Calculated formation energy and minimum optical phonon frequency for crystals of three elements

The table lists formation energy and minimum optical phonon frequency for 21 crystals of three elements, all calculated at the PET-MAD-S 1.6+D3(BJ) level with UPET 0.3.1.

```
crystal    structure  formation energy (eV/atom)  min. optical phonon at Γ (cm⁻¹)
ScB7N8            Cm                       −1.25                               98
InB7N8          Cmm2                       −0.87                             −314
As4P3Br3          Cm                       −0.12                               26
GaIn5P6        P-4m2                       −0.37                               48
CdPtCl6         R-3m                       −0.91                              −45
Bi4Sb2Te9         Cm                       −0.24                               34
ScBiN2          C2/m                       −0.69                               71
YGa2N3         P-3m1                       −0.77                              −86
HfSi4C5        I-4m2                       −0.25                              106
Zn6Te5S           Cm                       −0.61                               46
BiTeCl        P6_3mc                       −0.73                               20
BaMg2F6        P-3m1                       −3.77                             −143
Zn2PBr          P3m1                       −0.54                               54
GaAlN2          P3m1                       −1.20                              190
Al4SbAs3        Amm2                       −0.47                               56
CaPbF4        P4/nmm                       −3.25                              −96
Sb2TeSe2         R3m                       −0.25                               48
CdHgI4          C2/m                       −0.76                               32
SrCa2F6         Immm                       −4.30                              133
ZrSiC2           R3m                       −0.05                              154
HfPbN2          P3m1                       −0.80                               59
```

The formation energy ranges from −4.30 eV/atom for SrCa2F6 to −0.05 eV/atom for ZrSiC2. Plotted against each other, formation energy and minimum optical phonon frequency show no clear pattern for these crystals. Mean formation energy: −3.77 eV/atom for the 3 crystals that contain fluorine, −0.60 eV/atom for all others.

Negative values in the phonon frequencies below are imaginary frequencies written with a minus sign. Where one appears, the structure is not stable as given.